### Calculated values of density, volume per atom and formation energy across crystals of space group R-3m

For 20 crystals of space group R-3m, we calculated the density, volume per atom and formation energy with SevenNet-l3i5, using SevenNet, and the results are collected in the table below. The mean atomic mass in the table is not a calculated result, but follows directly from the chemical formula.

```json
[
  {"crystal": "LaLu3Zr4O14", "mean atomic mass (u)": 56.94, "density (g/cm³)": 7.0, "volume per atom (Å³)": 13.46, "formation energy (eV/atom)": -3.4084},
  {"crystal": "Cs2ZrZn3F12", "mean atomic mass (u)": 43.40, "density (g/cm³)": 4.0, "volume per atom (Å³)": 17.80, "formation energy (eV/atom)": -2.8709},
  {"crystal": "Gd2SeS", "mean atomic mass (u)": 106.38, "density (g/cm³)": 7.5, "volume per atom (Å³)": 23.48, "formation energy (eV/atom)": -1.9759},
  {"crystal": "LiGaO2", "mean atomic mass (u)": 27.17, "density (g/cm³)": 4.9, "volume per atom (Å³)": 9.19, "formation energy (eV/atom)": -1.9657},
  {"crystal": "NbAlO2", "mean atomic mass (u)": 37.97, "density (g/cm³)": 6.2, "volume per atom (Å³)": 10.14, "formation energy (eV/atom)": -1.8727},
  {"crystal": "Al3GaAg4O8", "mean atomic mass (u)": 44.38, "density (g/cm³)": 6.3, "volume per atom (Å³)": 11.68, "formation energy (eV/atom)": -1.7752},
  {"crystal": "NaCrSe2", "mean atomic mass (u)": 58.23, "density (g/cm³)": 4.6, "volume per atom (Å³)": 21.15, "formation energy (eV/atom)": -0.8272},
  {"crystal": "YScGaInN4", "mean atomic mass (u)": 46.80, "density (g/cm³)": 6.3, "volume per atom (Å³)": 12.35, "formation energy (eV/atom)": -0.7993},
  {"crystal": "Nb2BC", "mean atomic mass (u)": 52.16, "density (g/cm³)": 7.3, "volume per atom (Å³)": 11.93, "formation energy (eV/atom)": -0.5761},
  {"crystal": "Ti2Co3Ir3", "mean atomic mass (u)": 106.15, "density (g/cm³)": 13.2, "volume per atom (Å³)": 13.36, "formation energy (eV/atom)": -0.4894},
  {"crystal": "K4ZnP2", "mean atomic mass (u)": 40.53, "density (g/cm³)": 1.9, "volume per atom (Å³)": 34.94, "formation energy (eV/atom)": -0.4375},
  {"crystal": "K4BeP2", "mean atomic mass (u)": 32.48, "density (g/cm³)": 1.7, "volume per atom (Å³)": 32.25, "formation energy (eV/atom)": -0.4131},
  {"crystal": "Y4MgScIr2", "mean atomic mass (u)": 101.17, "density (g/cm³)": 7.4, "volume per atom (Å³)": 22.74, "formation energy (eV/atom)": -0.3906},
  {"crystal": "Pd3Bi2S2", "mean atomic mass (u)": 114.48, "density (g/cm³)": 8.9, "volume per atom (Å³)": 21.25, "formation energy (eV/atom)": -0.3039},
  {"crystal": "InAu3O2", "mean atomic mass (u)": 122.95, "density (g/cm³)": 11.3, "volume per atom (Å³)": 18.13, "formation energy (eV/atom)": -0.2430},
  {"crystal": "MgIn2N2", "mean atomic mass (u)": 56.39, "density (g/cm³)": 6.3, "volume per atom (Å³)": 14.95, "formation energy (eV/atom)": -0.1769},
  {"crystal": "ZnNi", "mean atomic mass (u)": 62.04, "density (g/cm³)": 8.4, "volume per atom (Å³)": 12.27, "formation energy (eV/atom)": -0.1585},
  {"crystal": "Nb2W3", "mean atomic mass (u)": 147.47, "density (g/cm³)": 14.6, "volume per atom (Å³)": 16.81, "formation energy (eV/atom)": -0.0922},
  {"crystal": "Y4MgScOs2", "mean atomic mass (u)": 100.67, "density (g/cm³)": 7.4, "volume per atom (Å³)": 22.73, "formation energy (eV/atom)": -0.0906},
  {"crystal": "Al2Cu3", "mean atomic mass (u)": 48.92, "density (g/cm³)": 6.1, "volume per atom (Å³)": 13.38, "formation energy (eV/atom)": -0.0245}
]
```

Crystals with a higher density tend to have a higher mean atomic mass as well. The trend does not hold for Al3GaAg4O8 and NaCrSe2. Although the density of Al3GaAg4O8, 6.3 g/cm³, is higher than that of NaCrSe2, 4.6 g/cm³, its mean atomic mass is lower, at 44.38 u against 58.23 u. Although the atoms of NaCrSe2 are heavier, it is the less dense of the two, because they take up more room, with a volume per atom of 21.15 Å³ against 11.68 Å³ for Al3GaAg4O8. The highest density in the table belongs to Nb2W3 (14.6 g/cm³), and the lowest belongs to K4BeP2 (1.7 g/cm³). It should be kept in mind that the calculations say nothing about whether each of these crystals can actually be made, and some are known only on paper.